# Band gap, ionisation energy and electron affinity across films with (11-20) faces

The table below lists the band gap, ionisation energy and electron affinity of 8 films with (11-20) faces, all calculated with PBE in VASP.

```
crystal	crystal structure	film	band gap (eV)	ionisation energy (eV)	electron affinity (eV)
Ga2O3(11-20)	R-3	5.1 Å	2.1	7.18	5.08
Zn6Cd2TeS7(11-20)	–	8 Å, Te at the surface	2.2	5.96	3.72
CuSi2P3(11-20)	P3m1	3.8 Å	0.9	5.35	4.50
NaAuTe(11-20)	P6_3/mmc	7.1 Å	1.4	5.02	3.60
Si(11-20)	R-3	7.1 Å, H-capped	1.4	4.87	3.49
SiSn(11-20)	R-3m	6.4 Å, H-capped	1.2	4.82	3.61
SiGe(11-20)	wurtzite	9.9 Å, H-capped	1.4	4.62	3.26
Ge5Sn(11-20)	P3m1	8.4 Å, H-capped	0.7	4.51	3.82
```

Broadly, the crystals with a larger band gap are the ones with a higher ionisation energy, though there are exceptions. A case that breaks the pattern is SiGe(11-20). Its band gap is larger than that of CuSi2P3(11-20) (1.4 eV vs. 0.9 eV), and still its ionisation energy is lower, 4.62 eV against 5.35 eV for CuSi2P3(11-20).